# Crystals that contain nitrogen: effective electron mass, effective hole mass and maximum zone-centre phonon frequency without LO shift

For 11 crystals that contain nitrogen, the effective electron mass, effective hole mass and maximum zone-centre phonon frequency without LO shift given here were computed at the PBE level using VASP.

```
crystal   structure  electron mass (mₑ)  hole mass (mₑ)  max. phonon at Γ, no LO shift (cm⁻¹)
ScAl3N4        P3m1                0.98           1.379                                784.30
NaCNO           R3m                0.66           2.636                               2242.83
Hf3N4         Fd-3m                0.27           0.647                                796.92
MgSiN2       Pna2_1                0.35           1.450                                930.65
ScAl3N4       Pm-3m                0.40           0.424                                690.82
YScN2          P3m1                0.73           0.460                                527.08
GaAl3N4          Pm                0.27           0.660                                715.81
YSc2AlN4       C2/m                0.29           0.400                                643.21
YAlN2         P-6m2                0.12           0.169                                631.90
YGaN2        Pmc2_1                0.24           1.215                                634.20
Al4P3N        P-43m                0.22           0.408                                498.89
```

The highest maximum zone-centre phonon frequency without LO shift in the table belongs to NaCNO (2242.83 cm⁻¹), and the lowest to Al4P3N (498.89 cm⁻¹). A higher maximum zone-centre phonon frequency without LO shift usually goes with a larger effective hole mass in this table. A case that does not fit is the comparison of YSc2AlN4 (maximum zone-centre phonon frequency without LO shift 643.21 cm⁻¹, effective hole mass 0.400 mₑ) with YScN2 (maximum zone-centre phonon frequency without LO shift 527.08 cm⁻¹, effective hole mass 0.460 mₑ), where the higher maximum zone-centre phonon frequency without LO shift is accompanied by a smaller effective hole mass. With maximum zone-centre phonon frequencies without LO shift of 631.90 cm⁻¹ and 634.20 cm⁻¹, YAlN2 and YGaN2 are nearly alike in this respect, but their effective hole masses, 0.169 mₑ and 1.215 mₑ, are clearly apart.